The bulk modulus and Poisson's ratio of crystals that contain oxygen

The table lists the bulk modulus and Poisson's ratio of 15 crystals that contain oxygen. The values were calculated with SevenNet-l3i5 in SevenNet 0.13.0.

```
crystal	bulk modulus (GPa)	Poisson's ratio
Na2NbZnO4 (P-6m2)	62	0.39
Zn3CdO4 (P-43m)	122	0.38
LaGaAu2O4 (C2/m)	100	0.38
ScAgO2 (R-3m)	124	0.38
Zr2SO3 (Pmn2_1)	160	0.36
LaLuY2O6 (Pm)	128	0.36
CaGaO (P4/nmm)	79	0.34
Ba4SO3 (Cmce)	51	0.32
GdGa2InO6 (Cm)	106	0.30
Ca2HfTeO6 (C2/m)	139	0.30
Sc3CuO (Pm-3m)	89	0.30
SrHf2SnO6 (P4/mmm)	164	0.29
Ba2As2O5 (P2_1/c)	37	0.28
YTaO4 (Cmc2_1)	105	0.25
Ti2GeO6 (C2)	15	0.11
```

The lowest bulk modulus is found for Ti2GeO6, with 15 GPa. The highest is found for SrHf2SnO6, with 164 GPa. Knowing the bulk modulus of a crystal in this table says little about its Poisson's ratio.